The table reports elastic constant C44, density and elastic constant C12 for 15 crystals of space group P-3m1. These values were not measured but calculated, with SevenNet-0+D3(BJ) in SevenNet.

```
crystal	C44 (GPa)	density (g/cm³)	C12 (GPa)
Mg4ZnCdO6	64.67	5.1	98.25
In2TeSe	2.23	5.6	23.80
Cs4TaBiF12	4.73	4.7	10.93
K3NaSe2O8	15.46	3.1	24.45
Ba3ZrPb2O9	73.41	7.4	69.45
In2SeS	8.10	5.1	35.47
YGa2InO6	85.35	6.0	129.28
K3NaTe2O8	6.81	3.5	21.88
MgB2F8	23.93	2.6	30.47
BaSr2MgGe2O8	46.27	5.1	59.50
AlGa2InO6	91.51	5.8	178.08
Ca2HN	19.71	2.5	38.45
ScGaCu2O4	12.81	5.3	79.62
LaYAl2O6	107.76	4.9	131.52
K2BaMgP2O8	36.96	3.8	65.32
```

The highest elastic constant C12 in the table is found for AlGa2InO6 (178.08 GPa), and the lowest elastic constant C12 for Cs4TaBiF12 (10.93 GPa). In most cases, the elastic constant C44 is higher where the elastic constant C12 is higher. An exception to this tendency is provided by ScGaCu2O4 and MgB2F8: ScGaCu2O4 has the higher elastic constant C12 of the two (79.62 GPa against 30.47 GPa), yet its elastic constant C44 (12.81 GPa) is lower than that of MgB2F8 (23.93 GPa). Likewise, the elastic constant C12 of In2SeS is higher than that of K3NaSe2O8 (35.47 GPa compared with 24.45 GPa), whereas its elastic constant C44 is lower (8.10 GPa against 15.46 GPa). The 3 crystals that contain gallium have a mean elastic constant C12 of 128.99 GPa, compared with 50.79 GPa for the remaining crystals.